Crystals of space group P3m1 that contain selenium and their calculated density and lattice parameter a

The table below lists the density and lattice parameter a of 10 crystals of space group P3m1 that contain selenium. All values were calculated with SevenNet-0+D3(BJ) in SevenNet.

<table>
<tr><th>crystal</th><th>density (g/cm³)</th><th>a (Å)</th></tr>
<tr><td>Cd4TeSe3</td><td>5.6</td><td>4.389</td></tr>
<tr><td>HgCdSe2</td><td>6.7</td><td>4.351</td></tr>
<tr><td>ZnCdSe2</td><td>5.4</td><td>4.144</td></tr>
<tr><td>In4Se3S</td><td>5.2</td><td>3.985</td></tr>
<tr><td>Ga6In2Te3Se5</td><td>5.3</td><td>3.956</td></tr>
<tr><td>GaInSe2</td><td>5.2</td><td>3.899</td></tr>
<tr><td>Ga7InSe8</td><td>5.0</td><td>3.804</td></tr>
<tr><td>SnSeS</td><td>5.5</td><td>3.766</td></tr>
<tr><td>Ga4Se3S</td><td>4.7</td><td>3.724</td></tr>
<tr><td>Al4Se3S</td><td>3.3</td><td>3.663</td></tr>
</table>

No crystal here exceeds Cd4TeSe3 in lattice parameter a, which reaches 4.389 Å, and none falls below Al4Se3S, which comes to 3.663 Å. In most pairs of crystals, the one with the larger lattice parameter a also has the higher density. The tendency does not hold for In4Se3S compared with SnSeS. With 3.985 Å its lattice parameter a is larger than the 3.766 Å of SnSeS, while its density of 5.2 g/cm³ is lower than 5.5 g/cm³. The 3 crystals that contain cadmium have a mean lattice parameter a of 4.295 Å, the others one of 3.828 Å.